For 11 crystals of space group R3m we calculated the maximum zone-centre phonon frequency without LO shift, minimum optical phonon frequency and mean nearest-neighbour distance with r2SCAN+rVV10, using the unnamed plane-wave code. The results are collected in the table below.

```
crystal     max. phonon at Γ, no LO shift (cm⁻¹)  min. optical phonon at Γ (cm⁻¹)  mean nearest-neighbour distance (Å)
GeSb2Te2S2                                   243                            37.65                               2.8148
GeBi2Se4                                     204                            33.93                               2.8128
InTe                                         206                            34.43                               2.8126
MoTe2                                        289                           120.34                               2.7207
InSe                                         228                            40.42                               2.6439
WSe2                                         308                           176.36                               2.5305
InS                                          296                            47.56                               2.5215
Ga2TeSe                                      295                            52.83                               2.4970
ReTeS                                        381                           113.64                               2.4938
WS2                                          438                           298.75                               2.4066
MoS2                                         469                           287.63                               2.4036
```

In most rows, a higher maximum zone-centre phonon frequency without LO shift is paired with a smaller mean nearest-neighbour distance. Treat this as a tendency, not a rule. A counterexample: GeSb2Te2S2 (maximum zone-centre phonon frequency without LO shift 243 cm⁻¹, mean nearest-neighbour distance 2.8148 Å) and InTe (maximum zone-centre phonon frequency without LO shift 206 cm⁻¹, mean nearest-neighbour distance 2.8126 Å). The maximum zone-centre phonon frequency without LO shift of GeSb2Te2S2 is higher, yet its mean nearest-neighbour distance is larger.

For InS 2.5215 Å, InSe 2.6439 Å, InTe 2.8126 Å, where only one element changes down a group of the periodic table, the mean nearest-neighbour distance increases throughout. The largest mean nearest-neighbour distance in the table belongs to GeSb2Te2S2, and the smallest mean nearest-neighbour distance belongs to MoS2.